**Calculated lattice parameter a and density for crystals of space group R3m that contain lead**

The table below lists lattice parameter a and density for 8 crystals of space group R3m that contain lead, calculated with vdW-DF-C09 in SIESTA 5.4.2. The mean atomic mass column is derived from the formula and was not calculated.

| crystal | a (Å) | density (g/cm³) | mean atomic mass (u) |
|---|---|---|---|
| SiPbP2 | 3.76 | 4.8 | 74.31 |
| SiPbAs2 | 3.91 | 5.5 | 96.28 |
| Ge5Pb3 | 3.92 | 7.1 | 123.09 |
| CdPbSeS | 4.10 | 7.4 | 107.66 |
| SiPbSb2 | 4.15 | 5.7 | 119.70 |
| Ge4Pb7C3 | 4.17 | 7.9 | 126.93 |
| SnPb4TeSe4 | 4.38 | 7.8 | 139.10 |
| SnPbSb2 | 4.44 | 5.9 | 142.36 |

The table shows a tendency for lattice parameter a to be larger where mean atomic mass is higher. Ge5Pb3 and CdPbSeS do not fit this pattern. Mean atomic mass is higher for Ge5Pb3 (123.09 u against 107.66 u), while its lattice parameter a is smaller (3.92 Å against 4.10 Å). At the top of the lattice parameter a range is SnPbSb2 with 4.44 Å. At the bottom is SiPbP2 with 3.76 Å.